For 11 crystals of space group Imm2 that contain nitrogen we tabulate the density and mean nearest-neighbour distance. These are computed results, obtained with SevenNet-0 using SevenNet.

```
crystal,density (g/cm³),mean nearest-neighbour distance (Å)
Ga3AsN2,5.7,2.087
TiMo3N2,8.1,2.097
Sc2AlGaInN5,5.7,2.150
GaFe2N3,6.0,1.866
TaWN2,15.0,2.200
ZrHfTaNb2N5,10.2,2.204
ZrTi2TaVN5,7.9,2.147
Hf2TiCN2,10.9,2.213
Sc2Al2InN5,5.1,2.126
AlGa4N5,5.4,1.941
ZrHfTaN3,11.8,2.233
```

There is a tendency, rather than a strict rule, for a larger mean nearest-neighbour distance to accompany a higher density. Compare Sc2Al2InN5 with GaFe2N3. The mean nearest-neighbour distance is 2.126 Å for Sc2Al2InN5 and 1.866 Å for GaFe2N3, so Sc2Al2InN5 has the larger mean nearest-neighbour distance, but its density is lower: 5.1 g/cm³ against 6.0 g/cm³. The density ranges from 5.1 g/cm³ for Sc2Al2InN5 up to 15.0 g/cm³ for TaWN2.